For 6 crystals that contain indium, I calculated the density and volume per atom with PET-MAD-S 1.6 in UPET, and the results are in the table below. The average atomic mass column needs no calculation beyond the formula itself.

```
crystal              mean atomic mass (u)  density (g/cm³)  volume per atom (Å³)
Sc2AlIn3N6 (Pmmm)                   45.45             6.58                 11.48
InAg (R-3m)                        111.34             8.99                 20.56
Na2In2S3 (C2/m)                     53.11             3.59                 24.59
Ga4In4TeSe6S (Amm2)                 85.73             5.38                 26.48
In6BiSb (P-6m2)                    127.46             6.98                 30.31
GaIn3Sb4 (R3m)                     112.65             5.58                 33.50
```

The largest volume per atom belongs to GaIn3Sb4 (33.50 Å³), while Sc2AlIn3N6 has the smallest (11.48 Å³). Broadly speaking, a crystal with a larger volume per atom also has a higher mean atomic mass, but the pattern is not strict. Na2In2S3 and InAg go the other way. The volume per atom is 24.59 Å³ for Na2In2S3 and 20.56 Å³ for InAg, so larger for Na2In2S3, but the mean atomic mass of Na2In2S3 is lower, 53.11 u against 111.34 u.